**Table: band gap, mean nearest-neighbour distance, interlayer binding energy and layer spacing for sheets that contain gallium**

This table lists the band gap, mean nearest-neighbour distance, interlayer binding energy and layer spacing of 12 sheets that contain gallium. All values were calculated with PBE+D3(BJ) in GPAW.

| crystal | form | band gap (eV) | mean nearest-neighbour distance (Å) | binding energy of the two layers (J/m²) | layer spacing (Å) |
|---|---|---|---|---|---|
| GaInSeS | parallel, S over Se | 1.357 | 2.5078 | 0.188 | 8.7188 |
| GaSbSe2S | parallel, Se over S | 0.491 | 2.6246 | 0.225 | 9.8733 |
| GaS | parallel, S over a hollow | 2.082 | 2.3562 | 0.279 | 7.7273 |
| GaInS2 | turned 180°, S over Ga | 1.496 | 2.4465 | 0.281 | 7.9572 |
| GaCBr | parallel, Br over C | 0.000 | 2.0750 | 0.282 | 10.2133 |
| Ga2SeS | turned 180°, S over a hollow | 1.646 | 2.4196 | 0.287 | 7.8061 |
| GaSe | parallel, Se over a hollow | 1.500 | 2.4682 | 0.293 | 7.9606 |
| Ga2TeSe | turned 180°, Se over Ga | 0.958 | 2.5179 | 0.297 | 8.1601 |
| GaTe | turned 180°, Te over Ga | 0.826 | 2.5643 | 0.300 | 8.3657 |
| GaInTeSe | parallel, Te over In | 1.053 | 2.6428 | 0.302 | 8.3204 |
| GaInTe2 | parallel, Te over Ga | 0.841 | 2.6905 | 0.304 | 8.5178 |
| GaTlTeSe | parallel, Te over a hollow | 0.000 | 2.6572 | 0.337 | 8.2429 |

GaInTeSe and GaTlTeSe have nearly equal layer spacing, 8.3204 Å and 8.2429 Å. Yet for GaInTeSe the band gap is 1.053 eV, and for GaTlTeSe it is 0.000 eV. Now compare layer spacing and band gap. Crystals with a larger layer spacing mostly have a smaller band gap. This is a tendency, not a strict rule. The trend does not hold for every pair. Compare GaInSeS with GaTlTeSe. The layer spacing of GaInSeS is 8.7188 Å, that of GaTlTeSe is 8.2429 Å. But the band gap of GaInSeS is larger, at 1.357 eV against 0.000 eV. Now group the crystals. Take the 5 that contain sulfur. Their band gap averages 1.414 eV. For the rest, the average is 0.740 eV.